**Maximum atomic spin moment and density of states near the Fermi level of point defects in crystals that contain selenium**

The maximum atomic spin moment and density of states near the Fermi level were calculated for 10 point defects in crystals that contain selenium. The method is PBE. The program is CP2K. The crystal structures were relaxed beforehand with a different method, PBE+D3(BJ).

| crystal | crystal structure | defect | max. spin moment of an atom (μB) | DOS within 0.4 eV of the Fermi level (states/eV per atom) |
|---|---|---|---|---|
| TiMoSeS3 | P3m1 | Fe-doped, cell of 24 atoms | 0.0 | 0.3 |
| TaSnSe4 | P-3m1 | Cu interstitial, cell of 25 atoms | 0.0 | 0.4 |
| TaMoSe2S2 | P-6m2 | Fe-doped, cell of 24 atoms | 0.0 | 0.5 |
| VWSeS3 | P3m1 | S-on-W antisite, cell of 24 atoms | 0.9 | 0.4 |
| VWSe2S2 | P3m1 | Se vacancy (next to 3 W), cell of 23 atoms | 1.0 | 0.3 |
| VWMo2Se8 | P-6m2 | Mo vacancy, cell of 35 atoms | 1.1 | 0.4 |
| NbVSe4 | P-6m2 | Ge-doped, cell of 24 atoms | 1.2 | 0.6 |
| TaVSe4 | P-6m2 | V-on-Ta antisite, −0.8% biaxial strain in the (0001) plane, cell of 24 atoms | 1.4 | 0.5 |
| TaSe2 | P6_3/mmc | V-doped, cell of 24 atoms | 1.6 | 0.6 |
| TaNbTe2Se2 | P-6m2 | V-doped, cell of 24 atoms | 1.7 | 0.7 |

The density of states near the Fermi level and the maximum atomic spin moment tend to rise together. A higher density of states near the Fermi level mostly goes with a larger maximum atomic spin moment. Compare Fe-doped TaMoSe2S2 and the Se vacancy in VWSe2S2. Fe-doped TaMoSe2S2 has a higher density of states near the Fermi level, 0.5 states/eV per atom against 0.3 states/eV per atom. Yet its maximum atomic spin moment is smaller, 0.0 μB against 1.0 μB. Among the crystals, 3 contain molybdenum. On average, their maximum atomic spin moment is 0.4 μB. The remaining crystals average 1.1 μB.